Formation energy and mean nearest-neighbour distance of crystals that contain tantalum: calculated values

We calculated the formation energy and mean nearest-neighbour distance of 13 crystals that contain tantalum with r2SCAN, running the unnamed code, and the values are set out in the table below. Whether every one of these crystals could be made was not settled by such calculations. Some were known only on paper.

| crystal | structure | formation energy (eV/atom) | mean nearest-neighbour distance (Å) |
|---|---|---|---|
| NaLaTa2O7 | I-4m2 | -3.1794 | 2.034 |
| Ba2TaBiO6 | Amm2 | -2.6475 | 2.141 |
| Hf2Ti3TaN6 | Cm | -1.7662 | 2.143 |
| HfTi2TaNb2N6 | Pmm2 | -1.5075 | 2.159 |
| TaNb3N4 | R-3m | -1.0801 | 2.193 |
| TaNb3P2N2 | Pm | -1.0464 | 2.199 |
| TaInS2 | P-6m2 | -1.0269 | 2.562 |
| HfTaN | P4/nmm | -0.8114 | 2.204 |
| TiTaVC3 | Imm2 | -0.8029 | 2.138 |
| HfTaC | R3m | -0.6592 | 2.203 |
| Ta6AlSiC4 | P-6m2 | -0.6465 | 2.288 |
| TaWMoAs3 | R3 | -0.2549 | 2.567 |
| TaPd3Rh5 | Imm2 | -0.2343 | 2.697 |

The largest mean nearest-neighbour distance in the table was that of TaPd3Rh5, 2.697 Å, and the smallest was that of NaLaTa2O7, 2.034 Å. Crystals with a higher formation energy tended to have a larger mean nearest-neighbour distance as well.

One exception was TiTaVC3: its formation energy was higher than that of TaNb3N4 (-0.8029 eV/atom against -1.0801 eV/atom), yet its mean nearest-neighbour distance, 2.138 Å, was smaller than the 2.193 Å of TaNb3N4. Similarly, HfTaC showed a higher formation energy than TaInS2 (-0.6592 eV/atom and -1.0269 eV/atom, respectively) and nevertheless a mean nearest-neighbour distance that was smaller (2.203 Å and 2.562 Å).